**Summary of band gaps for crystals that contain rubidium**

For 9 crystals that contain rubidium, the band gaps were calculated with rSCAN, using VASP, and are summarised in the table. All calculations were performed on structures relaxed with PBEsol. Unlike the other values, the mean atomic mass was not calculated but taken from the formula.

```
crystal              band gap (eV)  mean atomic mass (u)
CsRbGeI6 (F-43m)             0.000                   117
CsRbSnI6 (F-43m)             0.153                   122
RbGaTeSe (Fmmm)              1.433                    90
CsRbTeI6 (F-43m)             1.407                   123
Rb2Hf2Au2PN3 (Fmm2)          0.871                    99
Rb2Ti2Au2PN3 (Fmm2)          0.952                    73
RbC2N3 (Pbcm)                5.035                    25
CsRbCu2O4 (Amm2)             1.189                    51
Rb2IBrO6 (R3m)               3.445                    47
```

The band gap and the mean atomic mass tend to move in opposite directions, a larger band gap usually being accompanied by a lower mean atomic mass. An exception is seen for CsRbTeI6 and Rb2Hf2Au2PN3: CsRbTeI6 has the larger band gap of the two (1.407 eV against 0.871 eV), yet its mean atomic mass is higher (123 u against 99 u). Of the crystals listed, RbC2N3 has the largest band gap, at 5.035 eV, and CsRbGeI6 the smallest, at 0.000 eV. Among the 4 crystals that contain caesium, the band gap averages 0.687 eV, against 2.347 eV among the others.